### Results for crystals of space group R3m that contain nitrogen: band gap, density and lattice parameter a

The table below lists band gap, density and lattice parameter a for 9 crystals of space group R3m that contain nitrogen. All values were calculated with MS2 in VASP.

\begin{tabular}{lrrr}
\hline
crystal & band gap (eV) & density (g/cm³) & a (Å) \\
\hline
GaAlN2 & 2.925 & 4.81 & 3.125 \\
Y2ScAl2N5 & 2.371 & 4.06 & 3.394 \\
ScInN2 & 1.197 & 5.16 & 3.510 \\
YGaN2 & 1.151 & 5.27 & 3.461 \\
ZnSiN2 & 0.890 & 4.85 & 3.046 \\
InAlN2 & 0.863 & 5.47 & 3.295 \\
Ga4Sb2PN & 0.000 & 5.43 & 3.923 \\
GaInAsN & 0.000 & 6.04 & 3.640 \\
AlInAsN & 0.000 & 5.58 & 3.039 \\
\hline
\end{tabular}

Grouped by whether they contain indium: mean band gap is 0.515 eV for the 4 that do and 1.467 eV for those that do not. The trend is negative. Crystals whose band gap is larger usually show a lower density. GaAlN2 and Y2ScAl2N5 go against this. GaAlN2 has the larger band gap (2.925 eV against 2.371 eV), yet its density is higher: 4.81 g/cm³ against 4.06 g/cm³.